## Computed volume per atom and density of crystals of space group F-43m that contain bromine

We run PBE calculations in VASP on 12 crystals of space group F-43m that contain bromine and collect their volume per atom and density in the table below. The formula alone fixes the mean atomic mass, so that column needs no calculation.

| crystal | mean atomic mass (u) | volume per atom (Å³) | density (g/cm³) |
|---|---|---|---|
| Ti4HBr | 45 | 18.6 | 4.06 |
| HoHgBr4 | 114 | 30.9 | 6.14 |
| Hf4Br | 159 | 29.4 | 8.96 |
| WBrF4 | 57 | 11.0 | 8.56 |
| TaBr5 | 97 | 51.6 | 3.11 |
| FeBr4 | 75 | 58.9 | 2.12 |
| TaBr4F | 87 | 48.5 | 2.96 |
| KScBr4 | 67 | 32.3 | 3.46 |
| SnBr4Cl | 79 | 27.6 | 4.74 |
| BaCaBr4 | 83 | 34.0 | 4.04 |
| ZrBr5 | 82 | 26.1 | 5.21 |
| CaZnBr4 | 71 | 30.7 | 3.83 |

If we compare any two crystals, the one with the larger volume per atom most often has the lower density. HoHgBr4 breaks this: its volume per atom is 30.9 Å³ against 18.6 Å³ for Ti4HBr, so it has the larger volume per atom, yet its density of 6.14 g/cm³ is higher than the 4.06 g/cm³ of Ti4HBr. HoHgBr4 has the larger volume per atom, yet it is the denser of the two. The reason is that its atoms are heavier on average, 114 u against 45 u for Ti4HBr. Density is mean atomic mass over volume per atom, so the heavier atoms more than make up for the extra room. The volume per atom runs from 11.0 Å³ for WBrF4 up to 58.9 Å³ for FeBr4.